Calculations with PET-OMat-S in UPET provided the lattice parameter a and maximum zone-centre phonon frequency without LO shift of 12 crystals of the CsCl type, which are listed in the table below.

```
crystal  a (Å)  max. phonon at Γ, no LO shift (cm⁻¹)
AgRe     3.161                                193.56
DyAl     3.593                                215.28
DyMg     3.780                                212.48
TaRu     3.171                                140.72
ZrCo     3.193                                175.15
TiCu     3.076                                204.57
ZrHf     3.556                                148.94
TiRh     3.107                                188.43
TmMg     3.747                                214.24
InCu     3.279                                118.03
TmCd     3.699                                105.33
ThLa     4.107                                 75.13
```

No clear trend connects the lattice parameter a with the maximum zone-centre phonon frequency without LO shift among these crystals. With 4.107 Å, the lattice parameter a of ThLa is the largest in the table. That of TiCu, 3.076 Å, is the smallest.